# Band gaps: calculated values for crystals that contain sulfur

The table lists the band gaps of 7 crystals that contain sulfur, calculated with WC in FLEUR. Before these calculations, the structures had been relaxed with a different method, HSE06. The mean atomic masses are determined by the formulas, not by the calculations.

| crystal | structure | mean atomic mass (u) | band gap (eV) |
|---|---|---|---|
| ScInS2 | P6_3/mmc | 56 | 0.42 |
| Sc2CuAgS4 | P222_1 | 49 | 1.26 |
| LiAl2AgS4 | I-4 | 37 | 2.57 |
| Ga4SiGeS2 | I-4 | 55 | 0.90 |
| Sc2CuAgS4 | I-4 | 49 | 1.34 |
| Al2GaAg3S6 | P31m | 53 | 1.31 |
| Ga3CuP2S2 | P-4m2 | 50 | 0.58 |

No crystal in the table exceeds the band gap of LiAl2AgS4, which is 2.57 eV, and none falls below that of ScInS2, which is 0.42 eV. With some exceptions, the crystals with higher mean atomic masses are those with smaller band gaps.

Compare Ga4SiGeS2 (mean atomic mass 55 u, band gap 0.90 eV) with Ga3CuP2S2 (mean atomic mass 50 u, band gap 0.58 eV). The mean atomic mass is higher for Ga4SiGeS2, but the band gap is larger, contrary to the tendency. The 4 crystals that contain silver have a mean band gap of 1.62 eV. For the others the mean is 0.63 eV. Whether every crystal listed here can actually be made is not settled by such calculations, and some are known only on paper.